For 8 crystals that contain lanthanum, effective hole mass and band gap were calculated with optB86b-vdW in VASP 6.6.1, and the table gives the results. Before these calculations, all structures had been relaxed with PBEsol. The mean atomic mass column follows directly from each formula.

```
crystal	structure	hole mass (mₑ)	mean atomic mass (u)	band gap (eV)
LaScAl2O6	I-42m	1.048	33	3.116
LaYAl2O6	I-42m	1.091	38	3.710
La2ScAlO6	P4/mmm	0.760	45	2.967
LaLuAl2O6	I-42m	1.035	46	3.912
LaNbO4	P-4m2	6.883	49	1.349
LaScAlBiO6	Pm	2.461	52	1.972
LaYScBiO6	Pm	2.393	58	2.082
LaScInBiO6	Pm	2.241	60	2.106
```

At the ends of the effective hole mass range stand La2ScAlO6, with 0.760 mₑ, and LaNbO4, with 6.883 mₑ. Effective hole mass and band gap tend to move in opposite directions in this table. The tendency fails for LaYAl2O6 and La2ScAlO6: effective hole mass 1.091 mₑ against 0.760 mₑ, band gap 3.710 eV against 2.967 eV. The crystal with the larger effective hole mass, LaYAl2O6, has the larger band gap.